## Point defects in crystals that contain silicon: distance to the site's neighbours and change in volume per atom

The table lists the distance to the site's neighbours and change in volume per atom of 8 point defects in crystals that contain silicon, calculated with PET-OMAD-S in UPET.

```
crystal	crystal structure	defect	mean distance to neighbours (Å)	change in volume (%)
Ti4Si7Ge	C2	25% Hf	2.73	3.9
ZrPtSi	Pnma	25% Ir	2.45	-0.5
CoNi3Si8	Pm-3m	Zn-doped, cell of 24 atoms	2.39	0.2
PdPtSi2	Pmn2_1	25% Ga	2.62	1.3
Si7Sn3	R3m	4.76% As	2.51	0.7
Si3C	R3m	Mg-doped, cell of 28 atoms	2.26	1.3
ZrTiSi2	Pmn2_1	25% Hf	2.74	-0.4
SiSn	I-4m2	6.67% Ga	2.51	-1.6
```

Across the table, the change in volume per atom and the distance to the site's neighbours vary without any evident connection. The distance to the site's neighbours ranges from 2.26 Å for Mg-doped Si3C to 2.74 Å for ZrTiSi2 with 25% Hf.